Calculated mean nearest-neighbour distance and surface energy of films with (11-20) faces that contain carbon

The following table gives the mean nearest-neighbour distance and surface energy of 15 films with (11-20) faces that contain carbon, as calculated with PET-OMAD-S in UPET.

```
crystal,crystal structure,film,mean nearest-neighbour distance (Å),surface energy (J/m²)
LiBC(11-20),P6_3/mmc,5.5 Å,1.702,2.942
ZrSiC2(11-20),R3m,8.3 Å,1.936,1.341
TaNbC2(11-20),P-6m2,3.7 Å,2.066,2.218
TiNbC(11-20),P3m1,7.6 Å,2.065,2.974
TiNbAlC(11-20),P-6m2,7.6 Å,2.226,2.653
GeSnPbC(11-20),P3m1,6.1 Å,2.197,0.023
In2CS(11-20),R3m,5.7 Å,2.234,0.905
Ge3C(11-20),P6_3mc,9.1 Å,2.083,0.645
Si3C(11-20),R3m,16.5 Å,2.006,0.794
TiNbCN(11-20),R3m,7.7 Å,2.061,3.144
MgCN2(11-20),P6_3/mmc,8.1 Å,1.449,0.775
TiTaC2(11-20),R-3m,7.7 Å,2.099,3.851
Si2Ge5C(11-20),P3m1,5.6 Å,2.206,0.834
ZrHfCN(11-20),R3m,4.9 Å,2.212,3.460
Si2GeC(11-20),P3m1,7.0 Å,2.053,0.614
```

Among these crystals, GeSnPbC(11-20) had the lowest surface energy (0.023 J/m²) and TiTaC2(11-20) the highest (3.851 J/m²). Ordering the crystals by mean nearest-neighbour distance did not bring their surface energy into any evident pattern. For TiNbAlC(11-20) and GeSnPbC(11-20), the mean nearest-neighbour distance nearly coincided (2.226 Å against 2.197 Å), but the surface energy did not (2.653 J/m² against 0.023 J/m²). Among the crystals in the table, 4 contain titanium. Their mean surface energy was 3.155 J/m², while that of the others was 1.323 J/m².